Crystals of space group C2/m that contain germanium: formation energy and volume per atom

For 15 crystals of space group C2/m that contain germanium, the table gives the formation energy and volume per atom as calculated with PBE in VASP. The mean atomic mass needs no calculation, since the formula fixes it.

```
crystal     formation energy (eV/atom)  mean atomic mass (u)  volume per atom (Å³)
Ge3Sn                             0.04                    84                  26.8
Si3Ge                             0.02                    39                  21.2
Ge4SeS3                          -0.20                    58                  20.7
BaGe2Pb                          -0.28                   122                  28.9
Ge4Sn3Se7                        -0.30                    86                  24.9
Ba3Ge2Pb7                        -0.35                   167                  33.0
Pt4SiGe                          -0.38                   147                  16.1
Ni4SiGe                          -0.39                    56                  11.5
Pd4SiGe                          -0.48                    88                  15.2
ErYCoGe2                         -0.76                    92                  19.6
TmSc2CoGe3                       -0.77                    77                  18.5
HoEr2CoGe3                       -0.79                   111                  20.3
SiGePb2O8                        -1.34                    54                  11.7
SiGeSn2O8                        -1.79                    39                  10.7
In2SiGeO7                        -1.93                    40                  12.9
```

As a rule, where the formation energy is higher, the volume per atom is larger too. Compare Si3Ge with Ba3Ge2Pb7: Si3Ge has the higher formation energy, 0.02 eV/atom against -0.35 eV/atom, while its volume per atom of 21.2 Å³ is smaller than the 33.0 Å³ of Ba3Ge2Pb7. The tendency also fails for Ni4SiGe and HoEr2CoGe3. Ni4SiGe reaches a higher formation energy than HoEr2CoGe3, -0.39 eV/atom against -0.79 eV/atom, and still ends up with a smaller volume per atom: 11.5 Å³ compared with 20.3 Å³. For volume per atom, the values run between 10.7 Å³ for SiGeSn2O8 and 33.0 Å³ for Ba3Ge2Pb7. A mean volume per atom of 14.2 Å³ holds for the 7 crystals that contain silicon, against 24.1 Å³ for the remaining ones. Along Ni4SiGe 11.5 Å³, Pd4SiGe 15.2 Å³, Pt4SiGe 16.1 Å³, where one element moves down its group, the volume per atom rises step by step.